For 13 crystals of space group P3m1, the volume per atom and formation energy were calculated with rev-vdW-DF2, using VASP 6.6.1. The results are given in the table below.

| crystal | volume per atom (Å³) | formation energy (eV/atom) |
|---|---|---|
| CuReSe2S2 | 18.10 | -0.0358 |
| Fe3Cu3Se5S | 19.16 | -0.0916 |
| Sb2TeSe | 29.98 | -0.1627 |
| WSnTe2S2 | 23.59 | -0.2519 |
| TaWTe3S | 24.03 | -0.3195 |
| TaMoSnSe6 | 22.69 | -0.4479 |
| NbMoSnSe6 | 22.61 | -0.4663 |
| VGe2SbS5 | 20.28 | -0.4742 |
| Ga3In5S8 | 24.82 | -0.6274 |
| Ti2W2TeSe7 | 21.78 | -0.7112 |
| HfMoTeSe3 | 23.45 | -0.7160 |
| Mo4Te2SeS5 | 19.84 | -0.7485 |
| Ti3WSe7S | 21.19 | -0.9342 |

There is no clear connection between the formation energy and the volume per atom of these crystals. At the upper end of the formation energy values is CuReSe2S2, with -0.0358 eV/atom. At the lower end is Ti3WSe7S, with -0.9342 eV/atom.